# Calculated band gaps of crystals with the wurtzite structure

Below are 12 crystals with the wurtzite structure. Their band gaps were calculated using r2SCAN+rVV10 as implemented in VASP. Relaxation of the structures had been done with PBEsol ahead of these runs. Unlike the other columns, the mean atomic mass comes straight from the formula rather than from the calculations.

| crystal | mean atomic mass (u) | band gap (eV) |
|---|---|---|
| LiBr | 43.42 | 5.617 |
| ZnO | 40.69 | 1.177 |
| SnC | 65.36 | 1.242 |
| GaP | 50.35 | 1.729 |
| SiC | 20.05 | 2.615 |
| BN | 12.41 | 5.653 |
| InP | 72.90 | 1.152 |
| AlN | 20.49 | 4.818 |
| ZnS | 48.72 | 2.839 |
| MgS | 28.18 | 4.081 |
| GaN | 41.87 | 2.300 |
| SiGe | 50.36 | 0.608 |

At the top end, BN reaches a band gap of 5.653 eV, and at the bottom end SiGe has 0.608 eV. Crystals with a larger band gap tend to have a lower mean atomic mass. Not every pair fits. LiBr has a band gap of 5.617 eV and SiC one of 2.615 eV, yet the mean atomic mass of LiBr (43.42 u) is higher than that of SiC (20.05 u).